This screening covered 15 crystals that contain sulfur. Their volume per atom and band gap were computed with PBE in VASP and are collected in the table. The mean atomic mass is not a calculated result. It follows directly from the chemical formula. A calculation of this type does not establish that a crystal can be made, and several of the crystals here exist only on paper.

```
crystal,structure,mean atomic mass (u),volume per atom (Å³),band gap (eV)
Ba2VAlS6,P4/mmm,54.49,21.86,0.00
FeS,NiAs type,43.95,12.25,0.00
Sn3SeS2,Immm,83.20,25.76,0.00
Zn2CdS3,Imm2,56.56,21.98,1.54
Ge6Sn3Te3Se4S2,Cm,86.37,26.36,0.46
BaCaS2,R-3m,60.38,28.19,2.06
HfS2,Fd-3m,80.87,23.29,0.67
Hg4Se3S,Cm,133.92,29.88,0.00
Ge2TeS,P4/mmm,76.23,23.96,0.00
MgSn3S4,R-3m,63.58,23.36,0.00
CdPbS2,R-3m,95.93,23.78,0.92
ZnCd4Te2Se2S,Cm,96.02,29.95,0.37
ZnPb4Te3S2,Cm,134.11,32.77,0.77
GaAgSeS,Pc,72.16,23.85,0.48
Na2BiSbSeS3,Imm2,68.98,24.06,0.36
```

If we split the table into crystals that contain cadmium and those that do not, the 3 in the first group have a mean band gap of 0.94 eV and the rest a mean of 0.40 eV. The band gap and the volume per atom appear to vary independently here.